### Calculated formation energy and volume per atom for crystals of space group Cm

For 9 crystals of space group Cm, the table gives the formation energy and volume per atom as calculated with PBEsol in VASP 6.6.1.

```json
[
  {"crystal": "Y3AlGa2N6", "formation energy (eV/atom)": -1.13, "volume per atom (Å³)": 14.129},
  {"crystal": "Mg2TiSiO6", "formation energy (eV/atom)": -2.91, "volume per atom (Å³)": 10.820},
  {"crystal": "TaWCN", "formation energy (eV/atom)": -0.71, "volume per atom (Å³)": 10.526},
  {"crystal": "AlIn5As2P4", "formation energy (eV/atom)": -0.24, "volume per atom (Å³)": 25.387},
  {"crystal": "Mg2Zn4Te3S3", "formation energy (eV/atom)": -0.70, "volume per atom (Å³)": 24.753},
  {"crystal": "GaIn5Sb6", "formation energy (eV/atom)": -0.07, "volume per atom (Å³)": 33.613},
  {"crystal": "ZnCu2SnSe3S", "formation energy (eV/atom)": -0.39, "volume per atom (Å³)": 21.848},
  {"crystal": "Ga2In4As5P", "formation energy (eV/atom)": -0.22, "volume per atom (Å³)": 25.831},
  {"crystal": "LaLu5ScAlO12", "formation energy (eV/atom)": -3.49, "volume per atom (Å³)": 13.032}
]
```

Crystals with a larger volume per atom mostly have a higher formation energy as well. Not all crystals follow this. LaLu5ScAlO12 has a larger volume per atom than TaWCN (13.032 Å³ against 10.526 Å³) but a lower formation energy (-3.49 eV/atom against -0.71 eV/atom). Of the crystals, 3 contain indium. Their mean formation energy is -0.18 eV/atom, against -1.55 eV/atom for the others. At -0.07 eV/atom, the formation energy of GaIn5Sb6 is the highest in the table. At -3.49 eV/atom, that of LaLu5ScAlO12 is the lowest.